# Results for crystals of space group C2/c that contain silicon: density, formation energy, volume per atom and band gap

The table below contains 16 crystals of space group C2/c that contain silicon, together with their density, formation energy, volume per atom and band gap as calculated in VASP with PBEsol.

| crystal | density (g/cm³) | formation energy (eV/atom) | volume per atom (Å³) | band gap (eV) |
|---|---|---|---|---|
| InCuSi2O6 | 3.82 | -2.08 | 14.4 | 1.324 |
| NaSi | 1.84 | -0.01 | 23.0 | 1.115 |
| ZnCdSi2O6 | 4.84 | -2.24 | 11.3 | 2.625 |
| GaCuSi2O6 | 3.47 | -2.20 | 13.7 | 2.063 |
| ZrSiGe | 6.28 | -0.64 | 16.9 | 0.000 |
| KAgSiO3 | 4.39 | -1.85 | 14.1 | 1.576 |
| Ga2Si2O7 | 4.18 | -2.44 | 11.1 | 3.897 |
| LiTaSiO5 | 5.10 | -2.83 | 12.0 | 3.789 |
| LuTiSi2O7 | 5.02 | -3.04 | 11.8 | 0.000 |
| Co2NiSi6 | 5.06 | -0.57 | 12.6 | 0.000 |
| TiSiGe | 5.62 | -0.57 | 14.6 | 0.000 |
| NaAlSi2O6 | 3.30 | -2.86 | 10.2 | 5.330 |
| Al2SiO5 | 3.95 | -3.00 | 8.5 | 5.766 |
| NiSi | 6.45 | -0.42 | 11.2 | 0.000 |
| LuAlSi2O7 | 4.95 | -3.05 | 11.3 | 4.303 |
| AlCuSi2O6 | 2.93 | -2.51 | 13.8 | 2.619 |

For AlCuSi2O6 2.619 eV, GaCuSi2O6 2.063 eV, InCuSi2O6 1.324 eV, where one element is replaced by the next one down its group, the band gap decreases at each step. In most cases, the crystals with a larger band gap are those with a lower formation energy.

An exception is found in ZnCdSi2O6 and LuTiSi2O7: although the band gap of ZnCdSi2O6 is larger (2.625 eV against 0.000 eV), its formation energy is higher than that of LuTiSi2O7 (-2.24 eV/atom against -3.04 eV/atom). For the 4 crystals that contain aluminium, the band gap averages 4.505 eV. The other crystals average 1.366 eV.